## Maximum gap near the Fermi level, change in volume per atom and distance to the site's neighbours for a set of point defects in crystals that contain cadmium

Below are 7 point defects in crystals that contain cadmium. Their maximum gap near the Fermi level, change in volume per atom and distance to the site's neighbours were calculated using vdW-DF-cx as implemented in SIESTA.

```
crystal     crystal structure                      defect  max. gap near the Fermi level (eV)  change in volume (%)  mean distance to neighbours (Å)
Cd4SiGeO8                P3m1                     12.5% F                               0.544                   3.5                           1.6927
CdS                  wurtzite  Cl-doped, cell of 36 atoms                               1.200                   1.8                           2.7496
CaCd2P2                 P-3m1                       25% S                               0.286                   1.6                           2.8424
ZnCd3S4                 P-43m  Al-doped, cell of 32 atoms                               1.338                   1.3                           2.3198
Zn4CdSe2S3                R3m  As-doped, cell of 30 atoms                               1.061                  −0.3                           2.4025
Cd2TeSe                   R3m   S-doped, cell of 28 atoms                               0.204                  −1.0                           2.5599
CdI2                     P3m1                    4.17% Se                               1.900                  −1.0                           2.7210
```

The largest maximum gap near the Fermi level belongs to CdI2 with 4.17% Se (1.900 eV), the smallest maximum gap near the Fermi level to S-doped Cd2TeSe (0.204 eV). Knowing the change in volume per atom of a crystal here says little about its maximum gap near the Fermi level.